We report here the lattice parameter a, maximum zone-centre phonon frequency without LO shift and effective electron mass of 8 crystals of space group Fm-3m that contain oxygen, each calculated with LDA in VASP.

| crystal | a (Å) | max. phonon at Γ, no LO shift (cm⁻¹) | electron mass (mₑ) |
|---|---|---|---|
| SrTi2PbO6 | 7.7522 | 839 | 0.569 |
| Ba2ZrTiO6 | 8.1040 | 792 | 0.559 |
| SrHf2PbO6 | 8.1426 | 891 | 0.356 |
| BaSrHf2O6 | 8.1913 | 866 | 0.443 |
| SrZr2PbO6 | 8.2175 | 867 | 0.362 |
| Sr2HfPbO6 | 8.2445 | 854 | 0.335 |
| BaSrZr2O6 | 8.2656 | 844 | 0.465 |
| Ba2TaSbO6 | 8.4162 | 809 | 0.743 |

Within this set, the lattice parameter a shows no evident dependence on the effective electron mass. The lattice parameter a shows no steady trend down the group: SrTi2PbO6 7.7522 Å, SrZr2PbO6 8.2175 Å, SrHf2PbO6 8.1426 Å. At 8.4162 Å, the lattice parameter a of Ba2TaSbO6 is the largest in the table. That of SrTi2PbO6, 7.7522 Å, is the smallest.